The table below lists the minimum direct gap and surface energy of 6 films that contain gallium, all calculated with WC in SIESTA.

| crystal | crystal structure | film | minimum direct gap (eV) | surface energy (J/m²) |
|---|---|---|---|---|
| Ga2Se3(10-11) | R-3c | 8.0 Å | 0.95 | 0.0 |
| GaBi(110) | zinc blende | 4.6 Å | 1.10 | 0.4 |
| GaCuSe2(110) | I-42d | 9.9 Å | 1.14 | 0.5 |
| GaAs(110) | zinc blende | 8.0 Å | 1.34 | 0.7 |
| GaInAsP(11-20) | R3m | 8.1 Å | 1.35 | 0.6 |
| GaIn2P3(100) | I-4m2 | 8.1 Å | 1.38 | 0.7 |

On the whole, the surface energy rises along with the minimum direct gap: where the minimum direct gap is larger, the surface energy is usually higher too. Contrary to this tendency, GaInAsP(11-20) has a larger minimum direct gap than GaAs(110) (1.35 eV against 1.34 eV), while its surface energy is lower (0.6 J/m² against 0.7 J/m²). Of all the crystals here, GaIn2P3(100) has the largest minimum direct gap (1.38 eV), while Ga2Se3(10-11) has the smallest (0.95 eV).